For 16 crystals of three elements, the minimum direct gaps were calculated with HSE06 using VASP 6.6.1. The results are given in the table. The calculations used crystal structures that had been relaxed with r2SCAN. The mean atomic mass is not a calculated result but follows directly from the chemical formula.

```
crystal,mean atomic mass (u),minimum direct gap (eV)
BaMg2Bi2 (P-3m1),120.8,1.0
BaSrSi (half-Heusler),84.3,0.6
In2AsP (I-42d),83.9,0.9
La2PN (P4/nmm),80.7,0.4
AlAuS2 (P6_3/mmc),72.0,2.7
BeCd3S4 (I-42m),59.3,2.7
Ge3Bi2O9 (P6_3/m),55.7,4.5
AgSbO3 (R-3),55.5,1.8
Zr3HfO8 (Cmmm),48.3,5.0
AlGa5N6 (R3),38.3,3.6
SnSiO4 (P-6m2),35.1,4.7
AlGa2N3 (R3),34.7,3.9
ZrSi2O6 (Immm),27.0,3.7
Sc4Al3N7 (R-3m),25.6,2.8
Na3ScF6 (Fm-3m),22.8,7.8
NaLi2P (Heusler),17.0,3.3
```

Of the crystals in the table, Na3ScF6 has the largest minimum direct gap (7.8 eV) and La2PN the smallest minimum direct gap (0.4 eV). A higher mean atomic mass is mostly accompanied by a smaller minimum direct gap in this table.

One deviation concerns Zr3HfO8 and NaLi2P: with 48.3 u against 17.0 u, Zr3HfO8 has the higher mean atomic mass, yet its minimum direct gap, 5.0 eV, is larger than the 3.3 eV of NaLi2P. Likewise, the mean atomic mass of Ge3Bi2O9 (55.7 u) is higher than that of Sc4Al3N7 (25.6 u), while the minimum direct gap of Ge3Bi2O9 (4.5 eV) is larger than that of Sc4Al3N7 (2.8 eV). Averaged over the 3 crystals that contain phosphorus, the minimum direct gap is 1.5 eV, while the other crystals give a mean of 3.4 eV.